# Mean nearest-neighbour distance, density and formation energy of crystals that contain titanium, calculated values

Calculated mean nearest-neighbour distance, density and formation energy of 17 crystals that contain titanium are collected in the table. All values were obtained with rVV10 in the unnamed code.

```
crystal               mean nearest-neighbour distance (Å)  density (g/cm³)  formation energy (eV/atom)
TiGaS2Br2 (Pmm2)                                    2.527            3.964                       -1.13
Ba3Ti2SnO9 (Cmm2)                                   2.132            6.174                       -3.03
TiMoSe4 (P2/m)                                      2.578            5.865                       -0.71
TiMoTe4 (P-6m2)                                     2.791            6.590                       -0.35
TiAl2GaSb2As2 (Pmm2)                                2.601            4.264                       -0.17
TiTaMo2Se8 (Pmm2)                                   2.582            6.609                       -0.68
Ca2TiSnO6 (P4mm)                                    2.028            4.172                       -2.79
Zr4Ti4CdAg3 (I4mm)                                  2.880            6.938                       -0.06
TiTa3O8 (P2/m)                                      2.015            8.391                       -2.91
Ti2WTe2Se2S2 (P3m1)                                 2.601            6.006                       -0.70
TiZnTe4 (P2/m)                                      2.778            5.864                       -0.31
TiSnSe4 (P3m1)                                      2.681            5.306                       -0.63
ZrTiS4 (C2/m)                                       2.484            3.463                       -1.55
ZrTi3Se4S4 (Cm)                                     2.507            4.223                       -1.31
Ti2CrSe2S4 (P3m1)                                   2.449            4.022                       -1.07
Ti2PbBiO6 (R3)                                      2.023            6.659                       -2.34
TiPtSe2S2 (P2/m)                                    2.495            6.028                       -0.77
```

The highest formation energy in the set belongs to Zr4Ti4CdAg3, at -0.06 eV/atom, while Ba3Ti2SnO9 has the lowest formation energy, at -3.03 eV/atom. Where the mean nearest-neighbour distance is larger, the formation energy is usually higher too.

The trend does not hold for TiGaS2Br2 and TiPtSe2S2. Although the mean nearest-neighbour distance of TiGaS2Br2 is larger (2.527 Å compared with 2.495 Å), its formation energy is lower, at -1.13 eV/atom against -0.77 eV/atom. Crystals that contain oxygen, 4 in number, have a mean formation energy of -2.77 eV/atom, whereas the others have one of -0.73 eV/atom.